### Computed ionisation energy, band gap and electron affinity across films that contain oxygen

The following table gives ionisation energy, band gap and electron affinity for each of 7 films that contain oxygen, as calculated at the HSE12 level in VASP. Structural relaxation had been done separately, with HSE06, prior to the calculations reported here.

\begin{tabular}{lrrrrr}
\hline
crystal & crystal structure & film & ionisation energy (eV) & band gap (eV) & electron affinity (eV) \\
\hline
Li3AlGa2O6(010) & Cm & 4.6 Å & 7.526 & 4.421 & 3.105 \\
SnO2(101) & rutile & 10.7 Å & 8.650 & 2.745 & 5.905 \\
TaNO(110) & P2\_1/c & 3.5 Å & 6.580 & 3.186 & 3.393 \\
GaHO2(010) & Pnma & 5.9 Å & 8.833 & 5.298 & 3.535 \\
SrO2(100) & Cmcm & 5.2 Å & 5.318 & 4.346 & 0.972 \\
HfO2(110) & P2\_1/c & 7.2 Å & 7.346 & 5.826 & 1.520 \\
Mn2As2O7(110) & C2/m & 10.4 Å & 7.464 & 3.915 & 3.549 \\
\hline
\end{tabular}

The electron affinity ranges from 0.972 eV for SrO2(100) to 5.905 eV for SnO2(101). The ionisation energy and the electron affinity tend to rise together: a higher ionisation energy usually comes with a larger electron affinity. An exception is found in Li3AlGa2O6(010) and TaNO(110). The ionisation energy is 7.526 eV for Li3AlGa2O6(010) and 6.580 eV for TaNO(110), so Li3AlGa2O6(010) has the higher ionisation energy, while its electron affinity, 3.105 eV, is smaller than that of TaNO(110), 3.393 eV.